## Formation energy, density of states near the Fermi level and density of crystals that contain tantalum from calculation

We calculate the formation energy, density of states near the Fermi level and density of 9 crystals that contain tantalum with r2SCAN, using VASP, and collect the results in the table below. The column with the mean atomic mass follows from the formula and does not depend on the calculations.

| crystal | mean atomic mass (u) | formation energy (eV/atom) | DOS within 0.2 eV of the Fermi level (states/eV per atom) | density (g/cm³) |
|---|---|---|---|---|
| Ca2TaSnO6 (P4/mmm) | 47.58 | -2.637 | 0.4 | 6.1 |
| TaVN (P4/nmm) | 81.97 | -1.008 | 0.5 | 11.8 |
| TaNbS5 (Pm) | 62.02 | -0.748 | 0.5 | 4.2 |
| HfTaSi (Ima2) | 129.17 | -0.685 | 0.5 | 12.5 |
| TiTaVSi6 (P2) | 49.81 | -0.470 | 0.3 | 6.1 |
| TaC (WC type) | 96.48 | -0.284 | 0.8 | 13.9 |
| Ta4NbMo (C2/m) | 152.11 | -0.065 | 1.0 | 14.3 |
| Ta6InSn (Pm-3) | 164.90 | 0.006 | 1.3 | 14.7 |
| TaSbSe5 (I4mm) | 99.65 | 0.027 | 0.4 | 3.5 |

As the density of states near the Fermi level rises, the density tends to rise too. Compare TaNbS5 and Ca2TaSnO6: the density of states near the Fermi level is 0.5 states/eV per atom for TaNbS5 and 0.4 states/eV per atom for Ca2TaSnO6, while the density is 4.2 g/cm³ and 6.1 g/cm³. So TaNbS5 has the higher density of states near the Fermi level but a lower density. The density ranges from 3.5 g/cm³ for TaSbSe5 up to 14.7 g/cm³ for Ta6InSn.